Below are 9 crystals of space group C2/m. Their effective electron mass and minimum direct gap were calculated with PBEsol. The program was CP2K 2026.2. Before these calculations, all structures were relaxed with PBE.

| crystal | electron mass (mₑ) | minimum direct gap (eV) |
|---|---|---|
| ZrTiO4 | 0.746 | 2.84 |
| LiAg3Cl4 | 0.297 | 1.25 |
| TlAu7O4 | 0.863 | 0.56 |
| Sc4Al3InN8 | 0.466 | 1.41 |
| SiGeSn2O8 | 0.192 | 0.90 |
| Hf2SiGeO8 | 0.377 | 1.38 |
| YAlN2 | 0.319 | 2.02 |
| InAu7O4 | 0.723 | 0.52 |
| CdSnO3 | 0.185 | 0.61 |

The largest minimum direct gap in the table belongs to ZrTiO4, at 2.84 eV. The smallest belongs to InAu7O4, at 0.52 eV. There is no clear link between the effective electron mass and the minimum direct gap in this set.